**Minimum direct gaps of crystals that contain rubidium**

We calculated the minimum direct gaps of 9 crystals that contain rubidium with HSEsol, using VASP. The results are summarized in the table. Before these calculations, all structures were relaxed with r2SCAN. The mean atomic mass is not a result of the calculations. It follows directly from the formula.

| crystal | structure | mean atomic mass (u) | minimum direct gap (eV) |
|---|---|---|---|
| Rb2KInF6 | Fm-3m | 43.88 | 7.7 |
| RbCdF3 | cubic perovskite | 50.97 | 6.8 |
| RbPb2AsBr2 | P-6m2 | 122.43 | 0.4 |
| Rb2KAlF6 | Fm-3m | 35.10 | 8.8 |
| Rb2PdCl6 | Fm-3m | 54.45 | 2.3 |
| Rb2KAsF6 | Fm-3m | 39.89 | 5.9 |
| RbMgF3 | cubic perovskite | 33.35 | 9.5 |
| RbCaF3 | cubic perovskite | 36.51 | 8.7 |
| Rb3Bi | Fm-3m | 116.35 | 0.6 |

The minimum direct gap is largest for RbMgF3 and smallest for RbPb2AsBr2, with values of 9.5 eV and 0.4 eV. In most cases, a crystal whose mean atomic mass is higher has a smaller minimum direct gap. The trend does not hold for Rb2KInF6 and Rb2KAsF6. Although Rb2KInF6 has a higher mean atomic mass (43.88 u versus 39.89 u), its minimum direct gap is larger, at 7.7 eV compared with 5.9 eV. The 6 crystals that contain fluorine have a mean minimum direct gap of 7.9 eV, while the others have a mean of 1.1 eV.